Crystals of space group R-3m: maximum atomic spin moments

We calculate the maximum atomic spin moments of 10 crystals of space group R-3m with PBE, running SIESTA 5.4.2, and collect the results in this table. A prior relaxation with PBEsol provides the crystal structures for these calculations. The formula alone fixes the mean atomic mass, so this column is not a calculated result.

| crystal | mean atomic mass (u) | max. spin moment of an atom (μB) |
|---|---|---|
| CrFeRh4Ge2 | 83.1 | 3.065 |
| MnO | 35.5 | 4.367 |
| CaNi4O8 | 31.0 | 1.255 |
| CrFeCo4Ge2 | 61.1 | 2.803 |
| Ta4CoRuMo2 | 134.5 | 1.006 |
| NaCrO2 | 26.7 | 2.776 |
| Nb6Fe7 | 73.0 | 1.413 |
| Li2MgMnPd4 | 64.9 | 4.036 |
| CrFeIr4Ge2 | 127.7 | 2.989 |
| CoPt | 127.0 | 1.854 |

Ta4CoRuMo2 shows the smallest maximum atomic spin moment (1.006 μB), while MnO shows the largest (4.367 μB). The mean atomic mass varies without any clear dependence on the maximum atomic spin moment. The maximum atomic spin moment follows no steady trend as one element moves down its group: CrFeCo4Ge2 2.803 μB, CrFeRh4Ge2 3.065 μB, CrFeIr4Ge2 2.989 μB.